### Crystals of 5 elements: band gap and volume per atom

We calculated the band gap and volume per atom of 10 crystals of 5 elements with PBEsol, using GPAW 26.7.0. The results are summarized in the table. The mean atomic mass is not a result of the calculations. It follows directly from the formula.

| crystal | band gap (eV) | mean atomic mass (u) | volume per atom (Å³) |
|---|---|---|---|
| KY3TeSeS3 (P-6) | 1.065 | 67.6 | 39.0 |
| Al2In2BiSbAs2 (Pmm2) | 0.000 | 95.5 | 29.0 |
| Sc4Zn4Cd2PdPt (Cm) | 0.000 | 80.6 | 17.3 |
| HfTiZn2Cd2Pd2 (Pmm2) | 0.000 | 99.3 | 16.6 |
| ZrHfTi2Si4Ge4 (C222) | 0.000 | 64.0 | 15.8 |
| Zn3SiGe2C3S3 (P31m) | 1.358 | 41.8 | 14.6 |
| ScAlGaInN4 (Pm) | 1.977 | 39.1 | 12.8 |
| SrCaScReO6 (R-3m) | 0.000 | 45.5 | 12.5 |
| CsKSnH6O6 (R3) | 3.518 | 26.2 | 11.3 |
| ZrHfTiGeO8 (I-4) | 3.180 | 43.2 | 10.5 |

As a rule, the volume per atom is larger where the mean atomic mass is higher, though the trend is not strict. One exception is HfTiZn2Cd2Pd2. Its mean atomic mass of 99.3 u is higher than the 67.6 u of KY3TeSeS3, but its volume per atom, 16.6 Å³, is smaller than that of KY3TeSeS3, 39.0 Å³. The largest volume per atom in the table belongs to KY3TeSeS3, at 39.0 Å³, and the smallest to ZrHfTiGeO8, at 10.5 Å³.

Band gaps calculated with PBEsol are usually smaller than measured ones.